### Calculated band gaps for crystals that contain germanium

Using VASP with RPBE+D3, the band gaps were calculated for 10 crystals that contain germanium, and the results are collected in the table below. For the relaxation of the crystal structures, PBEsol was used, a different method from the one behind these values. It should be said that the mean atomic mass is taken from the formula and not from the calculations.

```
crystal      structure  mean atomic mass (u)  band gap (eV)
Mg2SiGeN4           Pc                 25.67            3.5
Si3Ge3N8            C2                 29.59            3.0
Si3GeC2           Imm2                 30.15            0.0
In2SiGeO7           Cm                 40.21            2.7
Na3AlGeSe         Ima2                 41.26            0.5
SrCaGe            Pnma                 66.78            0.5
Sr4Ca4Ge3Sn         Pm                 70.62            0.4
Sr2Ca2GeSn      Pmn2_1                 74.46            0.4
Sr4Ca4GeSn3         Pm                 78.30            0.3
Lu2Al2SiGe        Imm2                 84.10            0.0
```

Taking only the 5 crystals that contain silicon, the mean band gap comes out as 1.8 eV, compared with 0.4 eV for the remaining ones. The band gap and the mean atomic mass tend to move in opposite directions, so a larger band gap usually comes with a lower mean atomic mass. An exception is SrCaGe: its band gap is larger than that of Si3GeC2 (0.5 eV against 0.0 eV), yet its mean atomic mass is higher (66.78 u against 30.15 u).

Measured band gaps are usually larger than the ones calculated with RPBE+D3. It should be kept in mind that these calculations cannot tell whether every one of these crystals can be made. Some of them exist only on paper.